Calculated formation energy and volume per atom for 16 crystals that contain aluminium follow. Method: MACE-MPA-0, program: MACE 0.3.16.

| crystal | formation energy (eV/atom) | volume per atom (Å³) |
|---|---|---|
| BaAl2B2O7 (R32) | −3.00 | 15.29 |
| TiAlMo2 (Heusler) | −0.01 | 15.35 |
| YAlO3 (R3) | −3.24 | 11.84 |
| Al2NiCu (P2/m) | −0.27 | 12.99 |
| AlN (P4_2/mnm) | −1.42 | 11.11 |
| Sc2Zn2AlGaO8 (Pm) | −2.68 | 11.42 |
| GdAlO3 (cubic perovskite) | −3.36 | 10.41 |
| Al3WN4 (P-6m2) | −0.81 | 9.12 |
| TiAl8CoNi4 (P2/m) | −0.53 | 13.85 |
| La2AlAgAu4 (R-3m) | −0.64 | 22.87 |
| AlSbP2 (R3m) | −0.12 | 26.08 |
| Sc4AlIn2N7 (I4mm) | −1.15 | 11.60 |
| AlGaO3 (I4/mcm) | −2.14 | 9.63 |
| Al4Cu (I4/m) | −0.01 | 15.38 |
| AlGa3Bi3P (Pmm2) | −0.04 | 29.37 |
| Al2GaP3 (Cmc2_1) | −0.56 | 20.90 |

Sc2Zn2AlGaO8 and Sc4AlIn2N7 have nearly the same volume per atom (11.42 Å³, 11.60 Å³) but clearly different formation energy (−2.68 eV/atom, −1.15 eV/atom). In most pairs of crystals, the one with the larger volume per atom also has the higher formation energy. Compare YAlO3 and Al3WN4: volume per atom is 11.84 Å³ and 9.12 Å³, formation energy is −3.24 eV/atom and −0.81 eV/atom. So YAlO3 has the larger volume per atom but the lower formation energy. Averaged over the 5 crystals that contain oxygen, formation energy is −2.88 eV/atom. Over the remaining crystals it is −0.51 eV/atom.